The table below lists the volume per atom and band gap of 9 crystals of space group P4/mmm, all calculated with PBE+D3(BJ) in GPAW.

```
crystal,volume per atom (Å³),band gap (eV)
Na2ClF,17.703,5.385
CuSe3,20.878,0.000
LuGaIn2,21.536,0.000
SrLi4S2Br2,22.666,2.627
SbSe3,23.631,0.000
K2CaH2Cl2,25.375,3.501
K2CaH2Br2,27.796,3.530
Tl2BiSb,29.326,0.000
K2CaH2I2,31.593,3.480
```

Sorting the table by band gap does not put the volume per atom into any recognisable order. The mean band gap is 3.504 eV for the 3 crystals that contain calcium, and 1.335 eV for those that do not. Look at K2CaH2Cl2 3.501 eV, K2CaH2Br2 3.530 eV, K2CaH2I2 3.480 eV. One element moves down its group each time, yet the band gap does not change in a single direction. Two crystals can share nearly the same band gap and still differ in volume per atom: K2CaH2Cl2 has 3.501 eV and 25.375 Å³, while K2CaH2I2 has 3.480 eV and 31.593 Å³.